A table of elastic constant C44, transverse speed of sound, formation energy and mean nearest-neighbour distance for crystals that contain titanium

Here we look at 16 crystals that contain titanium. For each one, the table gives the elastic constant C44, transverse speed of sound, formation energy and mean nearest-neighbour distance as calculated with SevenNet-0 using SevenNet.

```
crystal                C44 (GPa)  transverse speed of sound (km/s)  formation energy (eV/atom)  mean nearest-neighbour distance (Å)
TiNbAlMo (F-43m)              23                               1.6                       −0.31                                 2.77
Mg2ZrTiO6 (P4/mmm)            37                               4.0                       −2.47                                 2.09
Ti5NbN6 (P-3m1)              184                               4.6                       −1.66                                 2.13
TiTl2F6 (P-3m1)                8                               1.1                       −2.75                                 2.14
Ti3SnPb2O9 (P-3m1)            81                               3.4                       −2.29                                 2.14
TiZnO3 (R-3c)                 80                               4.1                       −2.36                                 1.96
HfTiSiGeO8 (I-4m2)            58                               3.7                       −2.68                                 1.76
KSrTi2O6 (P4/mmm)             71                               4.2                       −2.74                                 2.14
ScTi6Sn6 (P6/mmm)             36                               2.0                       −0.46                                 2.90
TiO2 (P4_2/mnm)               91                               4.7                       −3.06                                 1.96
HfTi2Nb2N5 (R3m)             150                               3.3                       −1.45                                 2.17
Ti2Mo2SiC3 (P6_3/mmc)         81                               2.9                       −0.50                                 2.19
HfTi4N4 (I4/m)                95                               4.0                       −1.66                                 2.08
Sr2TiN2F2 (I4/mmm)            23                               3.0                       −2.22                                 2.25
Ti3Pb2S2 (R-3m)               27                               2.0                       −0.67                                 2.59
LaTiSO2 (P4/mmm)              25                               3.1                       −2.59                                 2.25
```

As a general pattern, the transverse speed of sound tends to be lower where the mean nearest-neighbour distance is larger. Some crystals may not follow it. Exceptions do occur, such as Ti5NbN6 compared with HfTiSiGeO8. With 2.13 Å against 1.76 Å, Ti5NbN6 has the larger mean nearest-neighbour distance, but its transverse speed of sound (4.6 km/s) is higher than that of HfTiSiGeO8 (3.7 km/s). Two crystals, Ti5NbN6 and TiTl2F6, have nearly equal mean nearest-neighbour distance (2.13 Å, 2.14 Å). Their transverse speed of sound, on the other hand, is clearly different: 4.6 km/s compared with 1.1 km/s.